**Calculated surface energy and band gap of films that contain indium**

Below are the surface energy and band gap of 9 films that contain indium. All values come from PBE calculations run in GPAW.

```json
[
  {"crystal": "In2Sb3(10-11)", "crystal structure": "P-3m1", "film": "14.3 Å", "surface energy (J/m²)": 0.2, "band gap (eV)": 0.000},
  {"crystal": "In2S3(10-11)", "crystal structure": "R-3c", "film": "5.5 Å", "surface energy (J/m²)": 0.3, "band gap (eV)": 1.387},
  {"crystal": "InBi(100)", "crystal structure": "P4/nmm", "film": "7.4 Å", "surface energy (J/m²)": 0.4, "band gap (eV)": 0.000},
  {"crystal": "InAs(10-10)", "crystal structure": "wurtzite", "film": "15.1 Å", "surface energy (J/m²)": 0.4, "band gap (eV)": 0.349},
  {"crystal": "CuInS2(110)", "crystal structure": "I-42d", "film": "9.9 Å", "surface energy (J/m²)": 0.4, "band gap (eV)": 0.592},
  {"crystal": "InP(110)", "crystal structure": "zinc blende", "film": "12.6 Å", "surface energy (J/m²)": 0.6, "band gap (eV)": 1.012},
  {"crystal": "Li3GaIn(11-20)", "crystal structure": "R3m", "film": "9.2 Å", "surface energy (J/m²)": 0.7, "band gap (eV)": 0.000},
  {"crystal": "InAg3(11-20)", "crystal structure": "P-6m2", "film": "4.6 Å", "surface energy (J/m²)": 0.7, "band gap (eV)": 0.000},
  {"crystal": "Y2ScInN4(010)", "crystal structure": "Cm", "film": "6.8 Å", "surface energy (J/m²)": 1.9, "band gap (eV)": 0.716}
]
```

The surface energy and the band gap show no clear relation in this table. Of all entries, Y2ScInN4(010) has the highest surface energy (1.9 J/m²) and In2Sb3(10-11) the lowest (0.2 J/m²).